# Calculated volume per atom and density of crystals that contain indium

Listed: volume per atom and density of 19 crystals that contain indium. All values were calculated with rev-vdW-DF2 in VASP. These results do not establish that every crystal listed can be made. Some have been described only on paper.

| crystal | structure | volume per atom (Å³) | density (g/cm³) |
|---|---|---|---|
| In2PCl | P-6m2 | 34.1 | 3.607 |
| InCuBi | I4mm | 23.0 | 9.326 |
| InBPN | Pmm2 | 18.0 | 3.926 |
| GaInTe2 | P3m1 | 33.3 | 5.483 |
| In2PbTe2S2 | R3m | 27.9 | 6.435 |
| Sc3InN4 | Pmmm | 11.7 | 5.409 |
| Al2InTlBr8 | P-1 | 29.7 | 4.724 |
| GaIn2B3N6 | P-6 | 13.3 | 4.322 |
| LaIn | CsCl type | 30.3 | 6.951 |
| In2Ge2Te4S | R3m | 28.1 | 6.031 |
| InB4Sb5 | R3m | 21.4 | 5.948 |
| In2Hg3S6 | P3m1 | 25.4 | 6.091 |
| InB4P5 | R3m | 14.3 | 3.642 |
| InBr | CsCl type | 30.7 | 5.261 |
| ScInGeTe4 | R3m | 29.7 | 5.936 |
| In2SeS2 | P-3m1 | 27.5 | 4.507 |
| AlIn3Se4 | Cm | 28.6 | 4.990 |
| InB4As5 | R3m | 16.8 | 5.280 |
| In8SeS7 | R3m | 27.2 | 4.661 |

The density is of no clear help in judging the volume per atom for these crystals. The mean atomic mass in u, divided by the volume per atom in Å³ and multiplied by 1.6605, gives the density in g/cm³. InB4P5 3.642 g/cm³, InB4As5 5.280 g/cm³, InB4Sb5 5.948 g/cm³: one element moves down its group of the periodic table, and the density increases each time. A clear difference in the volume per atom (33.3 Å³ against 11.7 Å³) is found between GaInTe2 and Sc3InN4, despite almost equal densities (5.483 g/cm³ against 5.409 g/cm³). The 3 crystals that contain phosphorus have a mean density of 3.725 g/cm³, the others one of 5.710 g/cm³.